# Computed values of density and volume per atom for crystals that contain hafnium

The following table holds calculated density and volume per atom for 8 crystals that contain hafnium. The calculations used PET-OMat-S and were run in UPET. The column of mean atomic mass follows from the chemical formula and was not calculated.

```json
[
  {"crystal": "HfPt", "structure": "CsCl type", "density (g/cm³)": 16.85, "mean atomic mass (u)": 186.79, "volume per atom (Å³)": 18.41},
  {"crystal": "Hf2TiC3", "structure": "Immm", "density (g/cm³)": 10.33, "mean atomic mass (u)": 73.48, "volume per atom (Å³)": 11.81},
  {"crystal": "HfTiPb2O6", "structure": "I4mm", "density (g/cm³)": 8.92, "mean atomic mass (u)": 73.68, "volume per atom (Å³)": 13.72},
  {"crystal": "HfSn3O8", "structure": "I-42m", "density (g/cm³)": 7.80, "mean atomic mass (u)": 55.22, "volume per atom (Å³)": 11.75},
  {"crystal": "Zr2HfTaSi4", "structure": "Pmm2", "density (g/cm³)": 7.74, "mean atomic mass (u)": 81.78, "volume per atom (Å³)": 17.54},
  {"crystal": "HfVO4", "structure": "P-4m2", "density (g/cm³)": 7.74, "mean atomic mass (u)": 48.90, "volume per atom (Å³)": 10.49},
  {"crystal": "HfSnS4", "structure": "P2_1/m", "density (g/cm³)": 5.47, "mean atomic mass (u)": 70.91, "volume per atom (Å³)": 21.52},
  {"crystal": "HfSi5C6", "structure": "P3m1", "density (g/cm³)": 4.75, "mean atomic mass (u)": 32.58, "volume per atom (Å³)": 11.40}
]
```

With 21.52 Å³, HfSnS4 has the largest volume per atom of all, while the volume per atom of HfVO4, 10.49 Å³, is the smallest in the table. In most cases, where the volume per atom is larger, the mean atomic mass is higher too. Compare HfSnS4 and HfTiPb2O6: the first has the larger volume per atom, 21.52 Å³ against 13.72 Å³, but its mean atomic mass is lower, 70.91 u against 73.68 u. Averaged over the 3 crystals that contain oxygen, the volume per atom is 11.99 Å³. Over the remaining crystals it is 16.14 Å³.